For 13 crystals of space group C2, I calculated the band gap, density and mean nearest-neighbour distance with PBEsol in the unnamed code. The results are in the table below. The mean atomic mass in the table is not a result of the calculations. It follows directly from the formula.

| crystal | band gap (eV) | density (g/cm³) | mean atomic mass (u) | mean nearest-neighbour distance (Å) |
|---|---|---|---|---|
| CuAuSn6Bi2 | 0.000 | 9.2 | 139 | 2.793 |
| Ge7SnPb6 | 0.000 | 7.1 | 134 | 2.709 |
| ZrTiSi2Ge2 | 0.000 | 6.0 | 57 | 2.629 |
| Ti2Si3Ge | 0.000 | 4.9 | 42 | 2.544 |
| Cd2Ge2Sb3P | 0.000 | 5.6 | 96 | 2.515 |
| Al2Ga3InP6 | 1.457 | 3.7 | 47 | 2.373 |
| Ni3Sb2PBr | 0.000 | 7.3 | 76 | 2.323 |
| Ga2Cu2TeS3 | 0.556 | 5.0 | 61 | 2.315 |
| Cu3PSe2S2 | 0.409 | 5.0 | 55 | 2.206 |
| Ca3Mg3N4 | 0.750 | 2.8 | 25 | 2.161 |
| YScF6 | 5.791 | 2.8 | 31 | 2.058 |
| Ta2Zn3CdN6 | 1.445 | 8.8 | 63 | 1.993 |
| LiNbP3HO10 | 0.000 | 2.3 | 22 | 1.539 |

There is a general tendency for the mean atomic mass to be higher where the density is higher. This does not hold for Ta2Zn3CdN6 and Ge7SnPb6. The density of Ta2Zn3CdN6 is higher, at 8.8 g/cm³ against 7.1 g/cm³, but its mean atomic mass is lower, at 63 u against 134 u. Ge7SnPb6 is less dense than Ta2Zn3CdN6 even though its atoms are heavier. The reason is that they take up more room, with a volume per atom of 31.17 Å³ against 11.89 Å³. At 9.2 g/cm³, the density of CuAuSn6Bi2 is the highest in the table. That of LiNbP3HO10, at 2.3 g/cm³, is the lowest.